Calculated net spin moments per atom of crystals of three elements

For 8 crystals of three elements, the table reports net spin moments per atom as obtained from calculations with vdW-DF-cx. These calculations were carried out in VASP 6.6.1. The geometries used here come from an earlier relaxation with PBE+D3(BJ). Unlike the other columns, the mean atomic mass comes from the formula alone.

| crystal | structure | net moment per atom (μB) | mean atomic mass (u) |
|---|---|---|---|
| OsI2F2 | Cmmm | 0.4 | 96.41 |
| VAlTe4 | P-6m2 | 0.1 | 98.05 |
| VSnSe4 | P2/m | 0.1 | 80.92 |
| VPtTe4 | P2/m | 0.3 | 126.07 |
| ScVTe4 | P-6m2 | 0.2 | 101.05 |
| V2Se3S | P3m1 | 0.3 | 61.81 |
| VInTe4 | P-6m2 | 0.2 | 112.69 |
| TiReSe4 | P-6m2 | 0.0 | 91.66 |

The net spin moment per atom varies without a clear dependence on the mean atomic mass. Across the table, the net spin moment per atom is largest for OsI2F2 and smallest for TiReSe4. The two values are 0.4 μB and 0.0 μB.